### Mean nearest-neighbour distance and surface energy for a set of films with (100) faces

Using SevenNet with SevenNet-l3i5, I obtained mean nearest-neighbour distance and surface energy for 9 films with (100) faces. These are listed in the table.

| crystal | crystal structure | film | mean nearest-neighbour distance (Å) | surface energy (J/m²) |
|---|---|---|---|---|
| HfGeTe(100) | P4/nmm | 3.8 Å | 2.777 | 0.6 |
| Zr2InNi2(100) | P4/mbm | 7.2 Å | 2.587 | 1.4 |
| Ti2Si3Ge(100) | C2 | 8.5 Å | 2.556 | 1.6 |
| Al3SbAs2(100) | Imm2 | 4.1 Å | 2.493 | 0.5 |
| CoGe(100) | C2/m | 5.8 Å | 2.362 | 1.6 |
| Ni6SiSe2(100) | I4mm | 7.1 Å | 2.331 | 1.0 |
| CoNi2Si6(100) | I4/mmm | 5.7 Å | 2.312 | 1.3 |
| Sc3GaIn2N6(100) | C2/m | 9.7 Å | 2.107 | 1.5 |
| GeO2(100) | rutile | 11.1 Å | 1.878 | 0.8 |

In this table, knowing the surface energy of a crystal tells me little about its mean nearest-neighbour distance.